# The density of states near the Fermi level and distance to the site's neighbours of point defects in crystals that contain titanium from calculations

For 7 point defects in crystals that contain titanium, we compute the density of states near the Fermi level and distance to the site's neighbours with PBEsol, using GPAW 26.7.0, and collect the results in the table below.

| crystal | crystal structure | defect | DOS within 0.4 eV of the Fermi level (states/eV per atom) | mean distance to neighbours (Å) |
|---|---|---|---|---|
| Ti2PTe2 | – | 25% B, sheet | 0.58 | 2.307 |
| TiS2 | – | 25% Ta, sheet | 0.38 | 2.438 |
| TiC | rock salt | B-doped, cell of 32 atoms | 0.17 | 2.196 |
| Ti | hcp | Hf-doped, +1.6% biaxial strain in the (0001) plane, cell of 36 atoms | 1.21 | 2.932 |
| Ti5Ga3 | P6_3/mcm | 16.7% Zn | 1.07 | 2.761 |
| Ti2TaAlC2 | P6_3/mmc | 25% Mg | 0.43 | 2.206 |
| Ti3TaSi4 | Pmmm | 16.7% Hf | 0.57 | 2.839 |

As a rule, the table shows a higher density of states near the Fermi level for crystals whose distance to the site's neighbours is larger. The trend breaks for TiS2 with 25% Ta and Ti2PTe2 with 25% B. Although the distance to the site's neighbours of TiS2 with 25% Ta is larger (2.438 Å, compared with 2.307 Å for Ti2PTe2 with 25% B), the density of states near the Fermi level of TiS2 with 25% Ta is lower (0.38 states/eV per atom, compared with 0.58 states/eV per atom). The density of states near the Fermi level ranges from 0.17 states/eV per atom for B-doped TiC up to 1.21 states/eV per atom for Hf-doped Ti.